### Crystals of space group P3m1: density and minimum optical phonon frequency

The table lists density and minimum optical phonon frequency for 13 crystals of space group P3m1, calculated with MACE-MPA-0 in MACE 0.3.16.

| crystal | density (g/cm³) | min. optical phonon at Γ (cm⁻¹) |
|---|---|---|
| Al2SbP3 | 3.2 | 28.61 |
| MgCo2O3 | 4.3 | 62.39 |
| LiInTe2 | 4.6 | 39.10 |
| Zn3SiSe | 4.7 | 19.16 |
| ZnSnAsP | 4.8 | 60.86 |
| Ga3AsPN | 4.9 | 61.99 |
| TiNbN2 | 5.6 | 136.07 |
| Al2Co2Cu | 5.9 | 122.40 |
| AlCoCu | 6.8 | 108.18 |
| Hg6TeSe2S3 | 7.3 | 15.19 |
| Al2GaPt2 | 10.5 | 91.09 |
| Ta2Mo2CN3 | 11.7 | 57.55 |
| Al3NiPt4 | 13.1 | 39.00 |

The highest minimum optical phonon frequency in the table belongs to TiNbN2 (136.07 cm⁻¹), the lowest to Hg6TeSe2S3 (15.19 cm⁻¹). From these data, no systematic connection between minimum optical phonon frequency and density can be stated. The minimum optical phonon frequency is almost equal for LiInTe2 (39.10 cm⁻¹) and Al3NiPt4 (39.00 cm⁻¹). The density, however, differs clearly: 4.6 g/cm³ against 13.1 g/cm³. The 3 crystals that contain cobalt have a mean minimum optical phonon frequency of 97.66 cm⁻¹. The others have a mean of 54.86 cm⁻¹.